## Computed refractive index at 589 nm, extinction coefficient at 193 nm and refractive index at 193 nm: crystals that contain carbon

In the table, 14 crystals that contain carbon are given with their refractive index at 589 nm, extinction coefficient at 193 nm and refractive index at 193 nm, which were obtained from r2SCAN (shifted to the HSE06 gap) calculations in VASP.

```
crystal          refractive index at 589 nm  extinction coefficient at 193 nm  refractive index at 193 nm
CuCNO (P6_3mc)                          1.9                              0.95                         1.7
CuCSN (P6_3mc)                          2.2                              1.21                         1.6
YScC3N6 (Cm)                            2.2                              1.29                         2.2
Al4C3 (R-3m)                            2.7                              2.27                         2.9
CuTeCN (P6_3mc)                         2.3                              1.19                         1.7
CuSeCN (P6_3mc)                         2.2                              1.18                         1.5
LuScC3N6 (Cm)                           2.3                              1.28                         2.3
Al3GaC3 (Pm)                            2.8                              2.32                         2.8
ScInC3N6 (Cm)                           2.3                              1.11                         1.9
ZnCN2 (R-3m)                            2.1                              1.64                         2.5
Ga4C3 (R-3m)                            3.3                              2.09                         2.5
CdCN2 (R-3m)                            2.0                              1.16                         2.0
AlGa7C6 (Pm)                            3.2                              2.15                         2.6
Al3Ga5C6 (Pm)                           3.0                              2.15                         2.6
```

In general, the refractive index at 589 nm is higher where the extinction coefficient at 193 nm is higher. ZnCN2 and ScInC3N6 go against this. Although the extinction coefficient at 193 nm of ZnCN2 (1.64) is higher than that of ScInC3N6 (1.11), a lower refractive index at 589 nm is obtained for ZnCN2: 2.1 against 2.3. Averaged over the 4 crystals that contain gallium, the refractive index at 589 nm is 3.1. For the remaining crystals, the average is 2.2.